## Point defects in crystals that contain titanium: calculated defect formation energy, density of states near the Fermi level, outward shift of the neighbours and maximum shift of a host atom

This section collects the defect formation energy, density of states near the Fermi level, outward shift of the neighbours and maximum shift of a host atom of 7 point defects in crystals that contain titanium. Every value was obtained from r2SCAN calculations carried out in the unnamed code.

```
crystal     crystal structure                                              defect  defect formation energy (eV)  DOS within 0.4 eV of the Fermi level (states/eV per atom)  mean outward shift of neighbours (Å)  max. shift of a host atom (Å)
HfTi7Si8                   Pm          Ti vacancy (site 2 of 7), cell of 31 atoms                          3.39                                                        0.4                                  −0.1                           0.12
TiTaSi4                  Amm2                 Si-on-Ti antisite, cell of 30 atoms                          4.24                                                        0.3                                   0.0                           0.15
Ti5Ga4               P6_3/mcm         Ti vacancy (14-fold site), cell of 35 atoms                          1.69                                                        0.9                                   0.0                           0.10
Ba2TiNbO6              P4/mmm                 Ti-on-Ba antisite, cell of 30 atoms                          4.05                                                        0.3                                   0.0                           0.15
Ti2NiPtSi2             Pmn2_1  Pt-on-Ti antisite (11-fold site), cell of 24 atoms                          1.72                                                        0.5                                   0.0                           0.06
Ti5Nb                  P6/mmm  Nb-on-Ti antisite (11-fold site), cell of 36 atoms                         −0.05                                                        1.1                                   0.0                           0.04
Hf3Ti3C2N4                 Cm  Ti vacancy (next to 3 C and 3 N), cell of 35 atoms                          4.80                                                        0.2                                   0.1                           0.16
```

Among all entries, the highest defect formation energy is found for the Ti vacancy in Hf3Ti3C2N4 and the lowest defect formation energy for the Nb-on-Ti antisite in Ti5Nb, with values of 4.80 eV and −0.05 eV respectively. On the whole, the defect formation energy runs against the density of states near the Fermi level, with crystals of higher density of states near the Fermi level mostly showing a lower defect formation energy. All defects considered here are neutral. Their energies are given for atoms exchanged with the pure elements.